### Films that contain oxygen: calculated minimum direct gap and ionisation energy

We calculated the minimum direct gap and ionisation energy of 12 films that contain oxygen at the PBE level with CP2K. The values are listed in the table below. The structures employed here were taken from earlier relaxations performed with PBEsol.

```
crystal	crystal structure	film	minimum direct gap (eV)	ionisation energy (eV)
MgZnO2(010)	C2/m	7.5 Å	0.85	4.803
Al2In2S5O(100)	C2	18.1 Å	0.92	5.779
SrCa3O4(11-20)	R-3m	5.2 Å	1.37	3.073
RbNaLi2O2(100)	Pmn2_1	5.2 Å	1.41	2.678
Mg4ZnO5(110)	C2/m	11.3 Å	1.75	4.972
MgAlInO4(11-20)	R3m	8.2 Å	1.97	5.835
TiO2(100)	P4_2/mnm	11.5 Å	2.07	7.600
BaTaSbO6(11-20)	P312	10.7 Å	2.51	7.300
HfSnO4(010)	Cmmm	6.8 Å	2.63	7.779
TiZnO3(11-20)	R-3	7.6 Å	3.00	6.952
SiGeO4(110)	I4_1md	6.5 Å	3.01	8.463
Si2N2O(110)	Cmc2_1	9.4 Å	4.06	6.824
```

On the whole, the ionisation energy tends to be higher where the minimum direct gap is larger. A comparison of Si2N2O(110) and TiO2(100) runs against this tendency. Si2N2O(110) has the larger minimum direct gap of the two (4.06 eV against 2.07 eV), while its ionisation energy (6.824 eV) is lower than that of TiO2(100) (7.600 eV). The values of minimum direct gap span the interval between 0.85 eV, for MgZnO2(010), and 4.06 eV, for Si2N2O(110).